I calculated the mean nearest-neighbour distance and density of states near the Fermi level of 9 crystals of space group Pmm2 with LAK in VASP 6.6.1, and the table below lists the results. Unlike the other columns, the mean atomic mass is not computed but read off the formula.

```
crystal    mean atomic mass (u)  mean nearest-neighbour distance (Å)  DOS within 0.2 eV of the Fermi level (states/eV per atom)
IrRu3                       124                                 2.68                                                      0.849
TiVN2                        32                                 2.10                                                      0.777
Ni2WMo                       99                                 2.62                                                      0.756
VWC2                         65                                 2.17                                                      0.750
TaWC2                        97                                 2.23                                                      0.624
NbWC2                        75                                 2.23                                                      0.620
Ti3WSi4                      55                                 2.62                                                      0.428
Si3Ge3PbC                    65                                 2.26                                                      0.184
BSi2N                        20                                 1.79                                                      0.151
```

IrRu3 has the largest mean nearest-neighbour distance in the table (2.68 Å), and BSi2N has the smallest mean nearest-neighbour distance (1.79 Å). As a rough rule, a larger mean nearest-neighbour distance comes with a higher mean atomic mass in these crystals. Compare Ti3WSi4 and TaWC2. The mean nearest-neighbour distance of Ti3WSi4 is larger (2.62 Å against 2.23 Å), and still its mean atomic mass is lower (55 u against 97 u).